For 9 copper-doped crystals, we calculated the distance to the site's neighbours and change in volume per atom with PET-OMAD-S, running UPET. Here is what came out.

| crystal | crystal structure | defect | mean distance to neighbours (Å) | change in volume (%) |
|---|---|---|---|---|
| LiHg3 | P6_3/mmc | Cu-doped, +1.2% biaxial strain in the (0001) plane, cell of 24 atoms | 3.03 | -1.449 |
| Mg3Au | P6_3/mmc | Cu-doped, −0.8% biaxial strain in the (0001) plane, cell of 32 atoms | 2.84 | -0.724 |
| Zr2Ir | I4/mcm | Cu-doped, cell of 24 atoms | 2.77 | -1.111 |
| SnPb2S3 | P2_1/m | Cu-doped, cell of 24 atoms | 2.74 | -1.664 |
| ZrNi3 | P6_3/mmc | Cu-doped, cell of 24 atoms | 2.62 | 0.505 |
| PdSe2 | Pa-3 | Cu-doped, cell of 24 atoms | 2.55 | -0.577 |
| Ni2B | I4/mcm | Cu-doped, cell of 24 atoms | 2.46 | 0.522 |
| Hf2PtIrSi2 | Pmc2_1 | Cu-doped, cell of 24 atoms | 2.45 | -0.703 |
| Be3P2 | Ia-3 | Cu-doped, cell of 40 atoms | 2.29 | 0.408 |

As a rough rule here, the larger the distance to the site's neighbours, the smaller the change in volume per atom. Cu-doped ZrNi3 and Cu-doped Hf2PtIrSi2 go against this. The distance to the site's neighbours of Cu-doped ZrNi3 is larger (2.62 Å versus 2.45 Å), but its change in volume per atom, 0.505 %, is larger than the -0.703 % of Cu-doped Hf2PtIrSi2.

At the top end of the change in volume per atom column is Cu-doped Ni2B (0.522 %), and at the bottom end is Cu-doped SnPb2S3 (-1.664 %). Cu-doped Ni2B and Cu-doped Hf2PtIrSi2 have almost the same distance to the site's neighbours (2.46 Å and 2.45 Å), but their change in volume per atom differs clearly, 0.522 % against -0.703 %.